Results for crystals of space group Fm-3m: shear modulus and longitudinal speed of sound

Below are shear modulus and longitudinal speed of sound of 13 crystals of space group Fm-3m. All values come from PBEsol calculations run in SIESTA.

| crystal | shear modulus (GPa) | longitudinal speed of sound (km/s) |
|---|---|---|
| Tl2SnF6 | 7 | 2.4 |
| Cs2YAgF6 | 14 | 3.6 |
| Mg6SiTe2C | 32 | 5.3 |
| Sr6BiSbN2 | 42 | 4.4 |
| Cs2MgZnF6 | 43 | 5.0 |
| Ca6SiGeO2 | 54 | 6.7 |
| Ba2ZrPbO6 | 80 | 5.8 |
| Ba2YTaO6 | 87 | 6.1 |
| SrZr2PbO6 | 91 | 6.6 |
| CsRbSb2O6 | 95 | 6.1 |
| BaSrTa2O6 | 98 | 6.2 |
| Ba2TaRuO6 | 102 | 6.3 |
| K2TaNbO6 | 128 | 7.9 |

K2TaNbO6 has the highest shear modulus (128 GPa), Tl2SnF6 the lowest (7 GPa). Crystals with a higher longitudinal speed of sound mostly have a higher shear modulus. The comparison between Ca6SiGeO2 and CsRbSb2O6 breaks the pattern. The longitudinal speed of sound is 6.7 km/s for Ca6SiGeO2 and 6.1 km/s for CsRbSb2O6, but the shear modulus of Ca6SiGeO2, 54 GPa, is lower than the 95 GPa found for CsRbSb2O6. Averaged over the 8 crystals that contain oxygen, the shear modulus is 92 GPa, against 28 GPa for the remaining ones.